### Computed band gap and effective electron mass for a set of crystals that contain zinc

The table below collects the calculated band gap and effective electron mass of 6 crystals that contain zinc, obtained with r2SCAN in VASP.

```
crystal        structure  band gap (eV)  electron mass (mₑ)
ZnPb2O3             C2/m          2.143                 0.7
Mg3Zn2Be3S8         C2/m          1.419                 0.6
MgZnCd2O4             P1          0.963                 0.2
Mg2ZnN2            P-3m1          1.316                 0.1
Mg2ZnCd2HgTe6         P1          1.358                 0.1
Zn2HgSe2S           Imm2          0.848                 0.1
```

The band gap ranges from 0.848 eV for Zn2HgSe2S to 2.143 eV for ZnPb2O3. Broadly, the effective electron mass and the band gap move in the same direction: the larger the one, the larger the other, with some exceptions. For MgZnCd2O4, the effective electron mass of 0.2 mₑ exceeds the 0.1 mₑ of Mg2ZnCd2HgTe6, yet its band gap is smaller, 0.963 eV against 1.358 eV, contrary to the trend.